Properties of crystals of space group P6_422: density and volume per atom

The table below lists the density and volume per atom of 9 crystals of space group P6_422, calculated with PBE in VASP. No calculation is involved in the mean atomic mass, which is obtained from the formula of each crystal.

```
crystal  density (g/cm³)  mean atomic mass (u)  volume per atom (Å³)
WSi2                 9.7                    80                  13.6
TaSi2                8.9                    79                  14.7
As                   4.7                    75                  26.4
NbSi2                5.6                    50                  14.7
VSi2                 4.6                    36                  12.8
Si                   2.6                    28                  18.1
Al                   2.0                    27                  22.7
AlO2                 3.2                    20                  10.2
BeH2                 0.7                     4                   8.7
```

Values of the density extend from 9.7 g/cm³ in the case of WSi2 to 0.7 g/cm³ in the case of BeH2. There is a general tendency for the density to be higher when the mean atomic mass is higher. The tendency does not hold for As and NbSi2: As has the higher mean atomic mass of the two, 75 u against 50 u, but its density, 4.7 g/cm³, is lower than that of NbSi2, 5.6 g/cm³. Although its atoms are heavier, As is the less dense of the two, because they take up more room: 26.4 Å³ per atom against 14.7 Å³ for NbSi2. Averaged over the 5 crystals that contain silicon, the density is 6.3 g/cm³. The remaining crystals give a mean of 2.6 g/cm³. For the series VSi2 4.6 g/cm³, NbSi2 5.6 g/cm³, TaSi2 8.9 g/cm³, whose members differ only in one element taken from successive periods of the same group, the density increases at every step.